Listed below are 9 crystals of space group Pm-3m. Their mean nearest-neighbour distances were calculated in SevenNet with SevenNet-0. Mean atomic mass comes from the formula alone.

```
crystal  mean nearest-neighbour distance (Å)  mean atomic mass (u)
YAl3N4                                2.2111                 28.23
Ca3PCl3                               2.8629                 36.79
Sr3MgO4                               2.5230                 43.90
YGa3N4                                2.2519                 44.26
Al4As3P                               2.6234                 45.46
NbO                                   2.1319                 54.45
Sr3CdO4                               2.5518                 54.91
YIn3N4                                2.3875                 61.17
Ge                                    2.6932                 72.63
```

Of all entries, Ca3PCl3 has the largest mean nearest-neighbour distance and NbO the smallest mean nearest-neighbour distance, with 2.8629 Å and 2.1319 Å. Mean atomic mass shows no clear dependence on mean nearest-neighbour distance among these crystals. Mean nearest-neighbour distance rises steadily along YAl3N4 2.2111 Å, YGa3N4 2.2519 Å, YIn3N4 2.3875 Å, where one element moves down its group.